The table lists the band gap, effective electron mass and formation energy of 10 crystals of two elements, calculated with PBEsol in GPAW. The mean atomic mass was not a result of the calculations but followed from the chemical formula.

| crystal | band gap (eV) | electron mass (mₑ) | mean atomic mass (u) | formation energy (eV/atom) |
|---|---|---|---|---|
| BaCl2 (Pnma) | 4.86 | 0.691 | 69 | -2.63 |
| HfO2 (I4_1/amd) | 4.31 | 0.591 | 70 | -3.52 |
| MgS (rock salt) | 2.74 | 0.346 | 28 | -1.50 |
| BaO (NiAs type) | 2.34 | 0.517 | 77 | -2.54 |
| Rb2Se (antifluorite) | 1.82 | 0.308 | 83 | -1.06 |
| Ge3C5 (P-43m) | 1.14 | 0.344 | 35 | 0.68 |
| Rb2Se3 (Cmc2_1) | 0.63 | 0.501 | 82 | -0.80 |
| CuH (wurtzite) | 0.58 | 0.441 | 32 | 0.08 |
| SrSi2 (Pnma) | 0.47 | 0.351 | 48 | -0.35 |
| CuBr (zinc blende) | 0.40 | 0.112 | 72 | -0.33 |

Among these crystals, the effective electron mass was largest for BaCl2, with 0.691 mₑ, and smallest for CuBr, with 0.112 mₑ. The formation energy tended to fall as the effective electron mass rose. The tendency did not hold for CuH compared with Rb2Se: with a larger effective electron mass (0.441 mₑ against 0.308 mₑ), CuH had a higher formation energy, 0.08 eV/atom against -1.06 eV/atom. The formation energy of MgS (-1.50 eV/atom) and that of Ge3C5 (0.68 eV/atom) differed clearly, although their effective electron mass was nearly the same, at 0.346 mₑ and 0.344 mₑ.